Computed elastic constant C12, longitudinal speed of sound, shear modulus and elastic constant C44 for crystals that contain rhenium

Calculated elastic constant C12, longitudinal speed of sound, shear modulus and elastic constant C44 (method PBEsol, code unnamed) are tabulated for 20 crystals that contain rhenium.

```
crystal            C12 (GPa)  longitudinal speed of sound (km/s)  shear modulus (GPa)  C44 (GPa)
Re2W3 (R-3m)             261                                5.27                158.2        151
Pt3Re (I4/mmm)           259                                4.97                156.2        196
TiRe2 (P6_3/mmc)         246                                5.05                 72.3         63
TaRe2 (CdI2 type)        241                                5.10                142.1        143
Ta2Re3 (R-3m)            232                                5.15                151.5        151
NbRe2 (CdI2 type)        226                                5.42                132.4        140
Re3W (P4/mmm)            218                                5.11                127.9        187
GaRe3 (Pm-3n)            199                                4.96                100.6         71
TiTaRe2 (P4mm)           199                                5.03                112.5        122
CdRe3Ge2 (P6/mmm)        159                                4.95                 86.3         61
TaReMoP3 (P-6)           143                                6.30                136.8        187
La2ReO5 (P4/n)           115                                5.15                 57.4         58
LiRePb2O6 (Fm-3m)         89                                4.12                 41.5         55
CrReO4 (P-43m)            79                                4.08                 14.3         20
Ca2LiReO6 (Fm-3m)         76                                5.88                 59.6         65
Ba2LiReO6 (Fm-3m)         74                                4.74                 49.3         67
Sr2LiReO6 (Fm-3m)         74                                5.29                 58.6         70
RePbF6 (R-3m)             62                                3.20                 10.3         16
ReTeS (F-43m)             54                                3.96                 46.5         51
BaReF6 (R-3m)             41                                3.70                 22.3         19
```

Re2W3 has the highest shear modulus in the table (158.2 GPa), and RePbF6 has the lowest shear modulus (10.3 GPa). Where the shear modulus is higher, the elastic constant C44 is usually higher too. TaRe2 has a higher shear modulus than Re3W, 142.1 GPa against 127.9 GPa, but a lower elastic constant C44, 143 GPa against 187 GPa. This runs against the trend. The 4 crystals that contain tantalum have a mean shear modulus of 135.7 GPa. For the others, the mean is 74.6 GPa. In the series Ca2LiReO6 59.6 GPa, Sr2LiReO6 58.6 GPa, Ba2LiReO6 49.3 GPa, one element moves down its group, and the shear modulus falls at each step.